Calculated maximum zone-centre phonon frequency without LO shift, shear modulus, formation energy and minimum optical phonon frequency of crystals that contain antimony

The following values of maximum zone-centre phonon frequency without LO shift, shear modulus, formation energy and minimum optical phonon frequency were calculated for 19 crystals that contain antimony with MACE-MPA-0, using MACE.

| crystal | structure | max. phonon at Γ, no LO shift (cm⁻¹) | shear modulus (GPa) | formation energy (eV/atom) | min. optical phonon at Γ (cm⁻¹) |
|---|---|---|---|---|---|
| TaNb3Sb4 | Pmm2 | 209 | 68 | -0.08 | 58.6 |
| MnCoSb2As2 | Pm | 254 | 51 | -0.15 | 93.5 |
| Zr5Bi3Sb | P6_3/mcm | 224 | 48 | -0.44 | 50.8 |
| Al2Ni6BiSb | Pmm2 | 296 | 44 | -0.12 | 33.9 |
| InNi2AuSb | P3m1 | 201 | 39 | -0.17 | 61.7 |
| SrHfNi2Sb2 | R3m | 193 | 38 | -0.66 | 70.1 |
| CrAlFeSb | P2_1 | 291 | 37 | 0.11 | 75.7 |
| GaIn3SbN3 | Pmm2 | 518 | 32 | 0.09 | 53.2 |
| AlGa3SbAs3 | Cm | 318 | 29 | -0.32 | 53.7 |
| Al4GaSb2As3 | I-4m2 | 334 | 29 | -0.33 | 53.2 |
| Bi4SbIO4 | C2/m | 435 | 26 | -0.96 | 27.0 |
| AlGaBSb3 | C222_1 | 401 | 25 | 0.09 | 56.6 |
| Ga2InSbAs2 | I-4m2 | 224 | 25 | -0.23 | 57.9 |
| AlGaIn2SbAs3 | R3m | 342 | 22 | -0.24 | 34.8 |
| In4SbAsP2 | Cm | 292 | 21 | -0.18 | 44.9 |
| AlIn2TlSb4 | P-4m2 | 275 | 17 | -0.06 | 31.4 |
| AgAuSb3 | C2 | 130 | 12 | 0.05 | 25.5 |
| TiAlIn2SbAs3 | Cm | 302 | 12 | -0.18 | 36.3 |
| Cd2AgAuSb2 | R3m | 126 | 10 | -0.06 | 20.6 |

The shear modulus is mostly higher where the minimum optical phonon frequency is higher, though not in every case. The tendency does not hold for Ga2InSbAs2 and Al2Ni6BiSb. The minimum optical phonon frequency of Ga2InSbAs2 is higher, 57.9 cm⁻¹ against 33.9 cm⁻¹, but its shear modulus, 25 GPa, is lower than that of Al2Ni6BiSb, 44 GPa. Although TaNb3Sb4 and Ga2InSbAs2 differ little in minimum optical phonon frequency, with 58.6 cm⁻¹ and 57.9 cm⁻¹, the shear modulus is 68 GPa for TaNb3Sb4 and 25 GPa for Ga2InSbAs2.